Using UPET 0.3.1 and PET-OMat-S, the elastic constant C12 and mean nearest-neighbour distance were calculated for 11 crystals that contain manganese. The results are tabulated below.

\begin{tabular}{lrrr}
\hline
crystal & structure & C12 (GPa) & mean nearest-neighbour distance (Å) \\
\hline
Cs2MnCoI6 & P-3m1 & 6.90 & 3.0901 \\
CaMnPb & P4/nmm & 16.57 & 3.0195 \\
Mn2TeSe & P-6m2 & 16.22 & 2.7401 \\
MnAl3 & Cu3Au type & 71.32 & 2.7352 \\
YMnAl & P4/nmm & 31.22 & 2.6925 \\
KMnRuAs2 & I-4m2 & 26.34 & 2.6470 \\
LaMnRuSi2 & I-4m2 & 81.03 & 2.5736 \\
TaMnAlCo & F-43m & 120.37 & 2.5705 \\
MnCoNi3Pd3 & P4mm & 122.98 & 2.5619 \\
Mn6SiGe & P4/mmm & 131.61 & 2.5418 \\
Mn2Cd4Se3S3 & P3m1 & 42.13 & 2.5383 \\
\hline
\end{tabular}

Taken as a whole, the entries with a higher elastic constant C12 show a smaller mean nearest-neighbour distance in most cases. One departure concerns TaMnAlCo and Mn2Cd4Se3S3. The elastic constant C12 is 120.37 GPa for TaMnAlCo and 42.13 GPa for Mn2Cd4Se3S3, while the mean nearest-neighbour distance is 2.5705 Å and 2.5383 Å respectively, so the mean nearest-neighbour distance of TaMnAlCo is larger despite the higher elastic constant C12. The highest elastic constant C12 in the table belongs to Mn6SiGe (131.61 GPa), and the lowest to Cs2MnCoI6 (6.90 GPa).